Table of mean nearest-neighbour distance, density and formation energy, crystals of three elements

Below are 8 crystals of three elements. For each, mean nearest-neighbour distance, density and formation energy were calculated with SevenNet-0+D3(BJ), using SevenNet.

```
crystal,structure,mean nearest-neighbour distance (Å),density (g/cm³),formation energy (eV/atom)
KLiS2,P3m1,2.5279,1.94,-0.971
HfIN,R-3m,2.4474,8.75,-1.686
Sc6GaN7,Immm,2.1960,4.75,-1.862
ZrHfO4,Pc,2.0872,8.17,-3.537
MgIn2O4,spinel,2.0815,5.79,-1.981
MgZr2O5,Cmcm,2.0422,4.35,-3.220
MgNb2O6,Pbcn,1.9133,4.88,-2.698
HfSiO4,P-6m2,1.7035,3.22,-3.071
```

KLiS2 has the largest mean nearest-neighbour distance in the table, 2.5279 Å. The smallest mean nearest-neighbour distance belongs to HfSiO4, with 1.7035 Å. A larger mean nearest-neighbour distance mostly goes with a higher formation energy. Compare ZrHfO4 and MgNb2O6. For ZrHfO4, the mean nearest-neighbour distance is 2.0872 Å, for MgNb2O6 it is 1.9133 Å. So the mean nearest-neighbour distance of ZrHfO4 is larger. But the formation energy of ZrHfO4, −3.537 eV/atom, is lower than that of MgNb2O6, −2.698 eV/atom. The mean nearest-neighbour distance is almost equal for ZrHfO4 (2.0872 Å) and MgIn2O4 (2.0815 Å). The formation energy is not: −3.537 eV/atom for ZrHfO4, −1.981 eV/atom for MgIn2O4.